All the values in the table below come from calculations, not measurements: PBEsol in GPAW 26.7.0 was used to work out the Poisson's ratio and maximum zone-centre phonon frequency without LO shift of 19 crystals of space group P3m1.

```
crystal      Poisson's ratio  max. phonon at Γ, no LO shift (cm⁻¹)
NaLi5Bi2               0.202                                365.91
Si2Ge2SnC              0.239                                718.36
AlGa2Sb2As             0.271                                351.90
AlGaInSb3              0.278                                312.06
AlInAsP                0.290                                380.64
In2AsP                 0.297                                304.22
Zn2CdTe2Se             0.322                                215.70
CdSnPbTe3              0.322                                130.14
MgZn2Se3               0.331                                309.63
ZnCdSe2                0.344                                210.59
MgBeHg2Te4             0.346                                450.51
Zn2CdHgS4              0.348                                334.54
ZnHgSe2                0.351                                209.25
CdHg2Te2Se             0.359                                165.77
Cd2Hg2Te3Se            0.359                                166.76
MgCd2SeS2              0.361                                342.39
BeCd2Te2Se             0.370                                475.20
HfMo2SiC4              0.383                                752.43
LaLuO3                 0.394                                519.24
```

Knowing the maximum zone-centre phonon frequency without LO shift of a crystal in this table tells us little about its Poisson's ratio. The highest maximum zone-centre phonon frequency without LO shift in this table is that of HfMo2SiC4, 752.43 cm⁻¹, while the lowest is that of CdSnPbTe3, 130.14 cm⁻¹. Among the crystals in the table, 8 contain cadmium. Their mean maximum zone-centre phonon frequency without LO shift is 255.14 cm⁻¹, whereas the mean for the others is 424.92 cm⁻¹.